Calculated degree of spin polarisation near the Fermi level and net spin moment per atom of crystals that contain nickel

This table holds 7 crystals that contain nickel. Each row gives the degree of spin polarisation near the Fermi level and net spin moment per atom, calculated with WC in GPAW 26.7.0.

```
crystal,structure,degree of spin polarisation (%),net moment per atom (μB)
MnGaNi2,Heusler,30.77,1.0
FeNiPt2,P4/mmm,27.83,1.0
FeNiAu2,P4/mmm,45.16,0.8
FeNiP,P-62m,70.79,0.4
VNiSi,half-Heusler,78.66,0.3
NbCo2Ni,P4/mmm,51.15,0.2
CaNiO2,P4/mmm,50.24,0.1
```

The table shows a trend. The degree of spin polarisation near the Fermi level is usually lower in crystals whose net spin moment per atom is larger. CaNiO2 has a net spin moment per atom of 0.1 μB and a degree of spin polarisation near the Fermi level of 50.24 %. FeNiP has a larger net spin moment per atom, 0.4 μB. Its degree of spin polarisation near the Fermi level, 70.79 %, is nonetheless higher. This pair goes against the trend. The mean net spin moment per atom is 0.7 μB for the 3 crystals that contain iron and 0.4 μB for all others.